Table of point defects in crystals that contain aluminium with their change in volume per atom, distance to the site's neighbours and density of states near the Fermi level

This covers 11 point defects in crystals that contain aluminium. The change in volume per atom, distance to the site's neighbours and density of states near the Fermi level in the table were all obtained from PBEsol calculations in GPAW.

```
crystal     crystal structure                      defect  change in volume (%)  mean distance to neighbours (Å)  DOS within 0.4 eV of the Fermi level (states/eV per atom)
AlBP2                    C2/m                    12.5% Ge                  0.86                            2.046                                                      0.089
AlB2                   P6/mmm  Hg-doped, cell of 24 atoms                  5.25                            2.516                                                      0.151
MgAlB4                   Immm  Ga-doped, cell of 24 atoms                  1.22                            2.451                                                      0.151
Li2AlGa2Ge                 Cm  Pb-doped, cell of 24 atoms                  3.62                            2.862                                                      0.221
AlCu                NiAs type                    5.56% Au                  1.46                            2.731                                                      0.237
AlMoB                    Cmcm  Pb-doped, cell of 30 atoms                  2.61                            2.545                                                      0.256
ZrAl3                  I4/mmm                    3.33% Zn                 −0.18                            2.900                                                      0.278
ZrHfAl6                  I4mm                      20% Sc                  0.18                            2.884                                                      0.282
Al6Cu2Ru                 Cmmm                    4.17% Pb                  1.77                            2.634                                                      0.433
NaAlGe                 P4/nmm                      25% Hf                 −6.65                            3.189                                                      0.441
V2Al3As3                  R32                    16.7% Mg                  1.58                            2.933                                                      0.612
```

As a rule, a larger distance to the site's neighbours goes along with a higher density of states near the Fermi level in this table, though it doesn't hold for every pair. A case that breaks the pattern is Pb-doped Li2AlGa2Ge. Its distance to the site's neighbours is larger than that of Pb-doped AlMoB (2.862 Å vs. 2.545 Å), and still its density of states near the Fermi level is lower, 0.221 states/eV per atom against 0.256 states/eV per atom for Pb-doped AlMoB. The mean density of states near the Fermi level is 0.162 states/eV per atom among the 4 crystals that contain boron and 0.358 states/eV per atom among the remaining ones.